## Results for point defects in crystals that contain zinc: defect formation energy and gap between filled and empty levels

Listed below are 8 point defects in crystals that contain zinc together with their defect formation energy and gap between filled and empty levels. These values were obtained from r2SCAN calculations in GPAW 26.7.0.

| crystal | crystal structure | defect | defect formation energy (eV) | gap between filled and empty levels (eV) |
|---|---|---|---|---|
| Zn2CdS3 | P3m1 | Zn vacancy (site 1 of 2), cell of 23 atoms | 4.52 | 0.00 |
| ZnGeN2 | R3m | N vacancy (next to 3 Ge and 1 Zn), cell of 27 atoms | 2.84 | 0.00 |
| Sr4MgZnN4 | Cmmm | N vacancy (next to 1 Mg), cell of 29 atoms | 1.68 | 0.00 |
| ZnCdO2 | R3m | Zn interstitial, cell of 29 atoms | 1.02 | 0.00 |
| Zn4Te2SeS | P-42m | S interstitial, cell of 33 atoms | 0.92 | 1.79 |
| Zn2Ni3O8 | P6_3mc | Ni-on-Zn antisite (6-fold site), cell of 26 atoms | 0.43 | 0.31 |
| MgZnCd2O4 | Pm | Zn-on-Cd antisite (site 2 of 2), cell of 32 atoms | -0.76 | 1.04 |
| MgZnSe2 | R-3m | Mg-on-Zn antisite, cell of 28 atoms | -1.91 | 1.07 |

A tendency is apparent: where the defect formation energy is higher, the gap between filled and empty levels is usually smaller. This does not hold for the S interstitial in Zn4Te2SeS and the Zn-on-Cd antisite in MgZnCd2O4. The defect formation energy is 0.92 eV for the S interstitial in Zn4Te2SeS and -0.76 eV for the Zn-on-Cd antisite in MgZnCd2O4, whereas the gap between filled and empty levels is 1.79 eV for the S interstitial in Zn4Te2SeS and 1.04 eV for the Zn-on-Cd antisite in MgZnCd2O4, so that the gap between filled and empty levels of the S interstitial in Zn4Te2SeS is larger. For the 3 crystals in the table that contain magnesium, the mean defect formation energy amounts to -0.33 eV. The remaining crystals average 1.95 eV.

Defect energies are stated for neutral defects, with atoms exchanged with the pure elements.